### Calculated effective hole mass and effective electron mass of crystals that contain cadmium

My calculations with PBEsol in GPAW gave the effective hole mass and effective electron mass of the 8 crystals that contain cadmium shown in the table. For the geometry of each crystal I used structures relaxed earlier with PBE. I added the mean atomic mass for comparison. It is taken from the formula and is not an output of the calculations.

| crystal | structure | hole mass (mₑ) | mean atomic mass (u) | electron mass (mₑ) |
|---|---|---|---|---|
| ZnCdSn2O6 | R3 | 2.5 | 51.12 | 0.16 |
| MgCdSn2O6 | R3 | 2.3 | 47.01 | 0.21 |
| MgHf2CdO6 | R3 | 1.5 | 58.97 | 0.43 |
| Mg3CdTe3S | Pmm2 | 0.5 | 75.02 | 0.16 |
| CdZnS2 | P3m1 | 0.4 | 60.48 | 0.13 |
| Cd6TeSe2S3 | P31m | 0.2 | 88.02 | 0.06 |
| Zn3CdTe2Se2 | Cmm2 | 0.2 | 90.21 | 0.06 |
| ZnCd2TeSe2 | Imm2 | 0.1 | 95.96 | 0.05 |

There is a rough trend in the table. The crystals with a larger effective hole mass usually also have a larger effective electron mass. I noticed at least one case that does not fit. With 2.5 mₑ, the effective hole mass of ZnCdSn2O6 is larger than the 1.5 mₑ of MgHf2CdO6, but the effective electron mass of ZnCdSn2O6 is smaller, at 0.16 mₑ against 0.43 mₑ. Of all the crystals in the table, MgHf2CdO6 has the largest effective electron mass (0.43 mₑ) and ZnCd2TeSe2 the smallest (0.05 mₑ). The mean effective electron mass is 0.27 mₑ among the 3 crystals that contain oxygen and 0.09 mₑ among those that do not.